**Point defects in crystals that contain titanium, calculated change in volume per atom and distance to the site's neighbours**

The table lists change in volume per atom and distance to the site's neighbours for 13 point defects in crystals that contain titanium, calculated with MACE-MPA-0 in MACE.

\begin{tabular}{lrrrr}
\hline
crystal & crystal structure & defect & change in volume (\%) & mean distance to neighbours (Å) \\
\hline
ZrTi3O8 & P2 & P-doped, cell of 24 atoms & 6.315 & 2.2075 \\
Sr2HfTiO6 & I4/m & P-doped, cell of 40 atoms & 4.077 & 2.3333 \\
TiSiO4 & C2 & P-doped, cell of 36 atoms & 2.697 & 2.2543 \\
TiTaCo8Cu2 & R3m & 4.17\% Au & 2.108 & 2.4996 \\
Ti2N2O & Cc & 25\% C & 1.363 & 2.0860 \\
BaSrTi2O6 & R3m & 16.7\% F & 0.984 & 2.1551 \\
TiO2 & I4\_1/amd & 2.78\% H & 0.463 & 2.0439 \\
ZrHfTi2Si8 & Cm & Ta-doped, cell of 24 atoms & 0.277 & 2.7154 \\
Zr2HfTiO8 & I-42m & V-doped, cell of 48 atoms & -0.333 & 1.7861 \\
Ti2Cu & I4/mmm & 11.1\% Ni & -0.522 & 2.7696 \\
Hf2TiCN2 & P-3m1 & Nb-doped, cell of 24 atoms & -0.799 & 2.2670 \\
Hf3TiO8 & I-42m & Ta-doped, cell of 24 atoms & -1.428 & 2.1285 \\
TiBe3 & R-3m & 11.1\% V & -1.688 & 2.7242 \\
\hline
\end{tabular}

Ti2Cu with 11.1% Ni has the largest distance to the site's neighbours (2.7696 Å), V-doped Zr2HfTiO8 the smallest distance to the site's neighbours (1.7861 Å). These entries show no clear dependence of the change in volume per atom on the distance to the site's neighbours. Averaged over the 8 crystals that contain oxygen, the distance to the site's neighbours is 2.1243 Å. Over the others it is 2.5952 Å. The distance to the site's neighbours hardly separates P-doped TiSiO4 (2.2543 Å) from Nb-doped Hf2TiCN2 (2.2670 Å), while the change in volume per atom does, at 2.697 % and -0.799 %.